Computed elastic constant C13 and volume per atom for a set of crystals that contain thallium

The elastic constant C13 and volume per atom in this table belong to 16 crystals that contain thallium and result from calculations with MACE-MPA-0 in MACE. Keep in mind that the calculations say nothing about whether each crystal can actually be made, and some exist only on paper.

| crystal | C13 (GPa) | volume per atom (Å³) |
|---|---|---|
| Na4Tl2SeC (R-3m) | 10.98 | 24.7 |
| TlAgSe2 (P3m1) | 28.39 | 30.3 |
| ErTlTeSe (R3m) | 22.18 | 32.0 |
| TlSb2 (P6/mmm) | 24.57 | 29.8 |
| Ti12TlCd2Sn (P-6m2) | 66.07 | 18.0 |
| GaTlCu2S4 (I-42m) | 51.41 | 21.0 |
| TlCuSe2 (P-4m2) | 36.95 | 26.6 |
| GdTlHg (P6_3/mmc) | 25.94 | 26.2 |
| LaTlTe2 (R-3m) | 19.47 | 38.9 |
| TlAuP2 (R3m) | 39.30 | 24.6 |
| MgTl2N2 (R-3m) | 39.68 | 16.1 |
| LaTlSe2 (R-3m) | 22.37 | 33.1 |
| LiTlSnSb2 (P-4m2) | 23.23 | 36.0 |
| LiInTl2Cl6 (P-3m1) | 1.06 | 28.7 |
| Ti12TlSnPb2 (P-6m2) | 73.09 | 18.4 |
| ScTlTeSe (R3m) | 21.63 | 29.4 |

The volume per atom ranges from 16.1 Å³ for MgTl2N2 up to 38.9 Å³ for LaTlTe2. As the volume per atom rises, the elastic constant C13 tends to fall. The tendency breaks for TlAgSe2 and Na4Tl2SeC. With 30.3 Å³ against 24.7 Å³, the volume per atom of TlAgSe2 is larger, yet its elastic constant C13 (28.39 GPa) is higher than that of Na4Tl2SeC (10.98 GPa).